Mean nearest-neighbour distance, minimum optical phonon frequency and maximum zone-centre phonon frequency without LO shift for a set of crystals that contain boron

Listed are 16 crystals that contain boron together with their mean nearest-neighbour distance, minimum optical phonon frequency and maximum zone-centre phonon frequency without LO shift. The numbers come from calculations with PBEsol, run in the unnamed code.

| crystal | structure | mean nearest-neighbour distance (Å) | min. optical phonon at Γ (cm⁻¹) | max. phonon at Γ, no LO shift (cm⁻¹) |
|---|---|---|---|---|
| In2BSb3 | P-3m1 | 2.89 | 14.08 | 337.65 |
| LuRh3B2 | P6/mmm | 2.33 | 70.02 | 625.70 |
| AlB3As4 | P-43m | 2.15 | 138.68 | 632.75 |
| Ga3B2As5 | R3m | 2.23 | 47.53 | 643.67 |
| AlB2AsP2 | P3m1 | 2.07 | 74.66 | 720.97 |
| AlB4As2P3 | R3m | 2.03 | 84.85 | 758.25 |
| B4SbAsP2 | Cm | 2.00 | 132.06 | 767.71 |
| Ga3BP3N | Cm | 1.98 | 78.70 | 775.64 |
| GaB6P7 | R3m | 1.98 | 70.99 | 793.05 |
| HfB2 | P6/mmm | 2.04 | 450.78 | 818.86 |
| AlB3As3N | P3m1 | 1.95 | -233.32 | 896.18 |
| YSc2BN4 | I4/mmm | 1.87 | -509.12 | 901.36 |
| Sc2BN3 | P4/mmm | 1.87 | -641.16 | 925.55 |
| SrB6 | Pm-3m | 1.89 | 158.52 | 1227.35 |
| Li2BC2 | I4/mmm | 1.72 | 228.74 | 1521.78 |
| Y2ScBN4 | Cm | 1.79 | 114.78 | 1606.57 |

As a rough rule in this set, the higher the maximum zone-centre phonon frequency without LO shift, the smaller the mean nearest-neighbour distance, with some pairs breaking the pattern. The trend does not hold for HfB2 compared with B4SbAsP2. Although HfB2 has the higher maximum zone-centre phonon frequency without LO shift, 818.86 cm⁻¹ against 767.71 cm⁻¹, its mean nearest-neighbour distance of 2.04 Å is larger than the 2.00 Å of B4SbAsP2. At 1606.57 cm⁻¹, Y2ScBN4 tops the table in maximum zone-centre phonon frequency without LO shift, while In2BSb3 sits at the bottom with 337.65 cm⁻¹. A word on the phonon frequencies listed here: any negative number marks an imaginary frequency, which tells us the structure is unstable in this form.